**Band gap and mean nearest-neighbour distance for a set of single layers**

The table below lists the band gap and mean nearest-neighbour distance of 8 single layers, calculated with PBE in CP2K 2026.2.

```
crystal	band gap (eV)	mean nearest-neighbour distance (Å)
TaRhS4	0.503	2.3896
In2Te3	0.000	2.9643
Zr2TiSe3S3	0.371	2.5273
Ta2PdSe2S4	0.000	2.4505
W4Te5Se3	0.000	2.6530
ScAlO3	2.244	1.9150
Pt4Se3S5	1.508	2.4356
Cu2MoS4	1.231	2.2698
```

The mean nearest-neighbour distance ranges from 1.9150 Å for ScAlO3 to 2.9643 Å for In2Te3. Crystals with a larger band gap mostly have a smaller mean nearest-neighbour distance. Zr2TiSe3S3 goes against this trend. Its band gap is larger than that of Ta2PdSe2S4, 0.371 eV against 0.000 eV. Yet its mean nearest-neighbour distance is larger, 2.5273 Å against 2.4505 Å.